**Ionisation energy, electron affinity and minimum direct gap for a set of films that contain chlorine**

Calculations with HSE06 in VASP have given us the ionisation energy, electron affinity and minimum direct gap of 6 films that contain chlorine, which are set out in the table below. The geometries entering these calculations come from an earlier relaxation with r2SCAN.

| crystal | crystal structure | film | ionisation energy (eV) | electron affinity (eV) | minimum direct gap (eV) |
|---|---|---|---|---|---|
| CsCl(110) | CsCl type | 8.4 Å | 6.303 | 0.97 | 5.336 |
| CuCl(110) | zinc blende | 9.4 Å | 6.417 | 3.68 | 2.741 |
| Cs2TeCl6(111) | Fm-3m | 18.1 Å | 6.662 | 3.10 | 3.634 |
| SrCaPCl(110) | P4/mmm | 15.2 Å | 3.695 | 2.31 | 1.384 |
| Li5NCl2(11-20) | R-3m | 5.4 Å | 3.784 | 1.37 | 2.417 |
| MgCdAsCl(11-20) | P3m1 | 6.6 Å | 5.499 | 4.05 | 1.471 |

There is a general tendency for the minimum direct gap to be larger where the ionisation energy is higher, even if not every crystal follows it. This tendency does not hold everywhere. CuCl(110) has a higher ionisation energy than CsCl(110) (6.417 eV against 6.303 eV), yet its minimum direct gap of 2.741 eV is smaller than the 5.336 eV of CsCl(110).